# Crystals that contain gallium: effective electron mass and band gap

Calculated values (LAK, VASP) of the effective electron mass and band gap are listed for 14 crystals that contain gallium. All structures were first relaxed with PBE. The mean atomic mass follows directly from the formula and was not calculated.

```
crystal	structure	electron mass (mₑ)	mean atomic mass (u)	band gap (eV)
AlGaSbAs	Pc	0.07	73.35	0.77
Sc4Al2GaN7	I4mm	0.32	28.68	0.95
Al2GaSbN2	P2_1	0.29	45.58	1.04
AlGa4As5	R3m	0.07	68.05	1.26
YScAlGaN4	P2/m	0.18	35.82	1.38
Al2Ga2InAs5	Cm	0.09	68.28	1.38
Y4AlGa3N8	Pm	0.29	43.99	1.55
YAlGa2N4	P2/m	0.19	38.92	1.68
Sc2Al3GaN6	P-1	0.44	27.05	2.18
Ga3InO6	Cm	0.23	42.00	2.20
ScGaBi2O6	R3	0.60	62.86	3.62
Al2GaBN4	Pm	0.34	23.82	4.45
AlGaO3	R3	0.34	28.94	4.57
LuAl2GaO6	R3	0.39	39.47	4.79
```

Band gap and effective electron mass mostly rise together: a larger band gap usually means a larger effective electron mass. Counterexample: YAlGa2N4 and Sc4Al2GaN7. Band gap: 1.68 eV and 0.95 eV. Effective electron mass: 0.19 mₑ and 0.32 mₑ. So YAlGa2N4 has the larger band gap and yet the smaller effective electron mass. YScAlGaN4 and Al2GaSbN2 also depart from the tendency: the band gap of YScAlGaN4, 1.38 eV, is larger than that of Al2GaSbN2, 1.04 eV, but the effective electron mass of YScAlGaN4, 0.18 mₑ, is smaller than that of Al2GaSbN2, 0.29 mₑ. Of the crystals, 3 contain arsenic. Their mean effective electron mass is 0.08 mₑ, against 0.33 mₑ for the others.